Crystals of three elements and their calculated formation energies

Below are the formation energies of 14 crystals of three elements. They were calculated with RPA@r2SCAN. The program was VASP. Before these calculations, the structures were relaxed with another method. That method was r2SCAN+rVV10. The mean atomic mass is not a result of the calculations. It follows from the formula of each crystal.

```
crystal,structure,mean atomic mass (u),formation energy (eV/atom)
B4PN3,Imm2,14.5,-0.6901
Ga2BN3,Amm2,32.0,-0.5123
Ga2PN,Amm2,46.1,-0.0136
In2Ge2O5,P-3m1,50.5,-1.1262
NiPtO4,P-3m1,53.0,-0.5192
Sr3PbO4,I4mm,66.8,-2.3624
HfSnS4,P2/m,70.9,-1.1703
Sc2TeSe2,R3m,75.1,-1.6740
Sc2Te2Se,R-3m,84.8,-1.5035
As2Te2Se,R-3m,96.8,-0.0387
W3Te2S4,P1,103.9,-0.6774
Sb2TeSe2,R3m,105.8,-0.2067
HgGeSe,P3m1,117.4,-0.0211
Bi2Te2Se,R-3m,150.4,-0.3220
```

Knowing the mean atomic mass of a crystal here says little about its formation energy. Among these crystals, the formation energy is highest for Ga2PN (−0.0136 eV/atom). It is lowest for Sr3PbO4 (−2.3624 eV/atom).